**The mean nearest-neighbour distance and minimum direct gap of films that contain zirconium**

This table gives the mean nearest-neighbour distance and minimum direct gap for 11 films that contain zirconium. The values come from calculations with LDA, done in VASP 6.6.1.

| crystal | crystal structure | film | mean nearest-neighbour distance (Å) | minimum direct gap (eV) |
|---|---|---|---|---|
| ZrHfNi2Sn2(11-20) | R3m | 4.2 Å | 2.438 | 0.37 |
| Zr2HfS6(11-20) | P-3m1 | 9.3 Å | 2.468 | 0.56 |
| Zr2TeSO2(100) | P2_1 | 5.8 Å | 2.193 | 0.93 |
| ZrSnS4(110) | Imma | 10.2 Å | 2.438 | 1.10 |
| Li2ZrMoO6(11-20) | R-3 | 7.6 Å | 1.862 | 2.00 |
| ZrO2(010) | P2_1/c | 5.2 Å | 1.971 | 2.19 |
| ZrTiO4(100) | I-4m2 | 5.8 Å | 1.884 | 2.77 |
| Zr2Hf3O10(100) | – | 9 Å, Zr at the surface | 2.044 | 2.99 |
| ZrHfO4(110) | I4_1/a | 7.1 Å | 1.997 | 3.50 |
| CaZrO3(11-20) | P3m1 | 3.5 Å | 2.021 | 3.77 |
| ZrSiO4(110) | I4_1/amd | 4.6 Å | 1.722 | 4.01 |

At the top of the range in mean nearest-neighbour distance stands Zr2HfS6(11-20), with 2.468 Å. At the bottom stands ZrSiO4(110), with 1.722 Å. In most cases, a larger minimum direct gap goes with a smaller mean nearest-neighbour distance. Compare CaZrO3(11-20) with Li2ZrMoO6(11-20). The minimum direct gap is larger for CaZrO3(11-20) (3.77 eV) than for Li2ZrMoO6(11-20) (2.00 eV). Still, the mean nearest-neighbour distance of CaZrO3(11-20) is larger, at 2.021 Å against 1.862 Å.